Calculated mean nearest-neighbour distance and minimum direct gap for films that contain selenium

The table lists mean nearest-neighbour distance and minimum direct gap for 7 films that contain selenium. We compute every value with PBE, running the unnamed code.

| crystal | crystal structure | film | mean nearest-neighbour distance (Å) | minimum direct gap (eV) |
|---|---|---|---|---|
| SnPb4Te2Se3(11-20) | R3m | 8.9 Å | 2.92 | 1.0 |
| Pb4TeSeS2(11-20) | R3m | 8.8 Å | 2.83 | 1.3 |
| Hg5Te3Se2(11-20) | R3m | 9.2 Å | 2.71 | 0.7 |
| Cd2TeSe(110) | – | 9 Å, Te at the surface | 2.67 | 1.2 |
| MgSe(110) | rock salt | 11.7 Å | 2.63 | 1.2 |
| K2Au2GeSe4(010) | – | 10 Å, Se at the surface | 2.62 | 1.6 |
| Zn3Cd3TeSe3S2(10-10) | P31m | 6.3 Å | 2.42 | 2.0 |

Zn3Cd3TeSe3S2(10-10) has the largest minimum direct gap in the table, 2.0 eV, and Hg5Te3Se2(11-20) has the smallest, 0.7 eV. If we compare any two crystals, the one with the larger mean nearest-neighbour distance most often has the smaller minimum direct gap. One exception shows up with Pb4TeSeS2(11-20) and Cd2TeSe(110): Pb4TeSeS2(11-20) has the larger mean nearest-neighbour distance (2.83 Å against 2.67 Å), and still its minimum direct gap is larger, 1.3 eV against 1.2 eV.